Crystals that contain cadmium and their band gaps

This section reports the band gaps of 15 crystals that contain cadmium. The values were computed at the r2SCAN+rVV10 level using VASP. Before these calculations, all structures were relaxed with PBE+D3(BJ). The mean atomic mass requires no calculation of the crystal. It is fixed by the composition.

<table>
<tr><th>crystal</th><th>structure</th><th>band gap (eV)</th><th>mean atomic mass (u)</th></tr>
<tr><td>CdPbO2</td><td>Pmma</td><td>0.00</td><td>87.9</td></tr>
<tr><td>Sr2CdCu2Bi2O8</td><td>I4/mmm</td><td>0.00</td><td>64.0</td></tr>
<tr><td>CdPbSeS</td><td>P-6m2</td><td>0.00</td><td>107.7</td></tr>
<tr><td>Zn5CdO6</td><td>Amm2</td><td>0.30</td><td>44.6</td></tr>
<tr><td>Zn5CdTe6</td><td>Amm2</td><td>0.34</td><td>100.4</td></tr>
<tr><td>CdSnS2</td><td>Cm</td><td>0.49</td><td>73.8</td></tr>
<tr><td>CdS</td><td>rock salt</td><td>0.72</td><td>72.2</td></tr>
<tr><td>CdS</td><td>zinc blende</td><td>1.50</td><td>72.2</td></tr>
<tr><td>ZrCdBr2O2</td><td>P4mm</td><td>1.92</td><td>65.9</td></tr>
<tr><td>ZnCdP2S6</td><td>C2</td><td>2.49</td><td>43.2</td></tr>
<tr><td>CdI2</td><td>R3m</td><td>2.63</td><td>122.1</td></tr>
<tr><td>CdI2</td><td>R-3m</td><td>2.66</td><td>122.1</td></tr>
<tr><td>Ca2CdSnF8</td><td>P4mm</td><td>2.79</td><td>38.6</td></tr>
<tr><td>Cd3Bi2S2Cl8</td><td>C2/m</td><td>2.98</td><td>73.5</td></tr>
<tr><td>Cd2BrCl3</td><td>P3m1</td><td>3.42</td><td>68.5</td></tr>
</table>

CdSnS2 and Cd3Bi2S2Cl8 have nearly the same mean atomic mass, at 73.8 u and 73.5 u. Their band gaps, however, differ clearly: 0.49 eV and 2.98 eV. The mean atomic mass and the band gap appear to vary independently of each other within this set. The mean band gap is 0.55 eV for the 4 crystals that contain oxygen. It is 1.82 eV for all other crystals in the table. These calculations say nothing about whether every crystal listed can be made. Some of the crystals exist only on paper.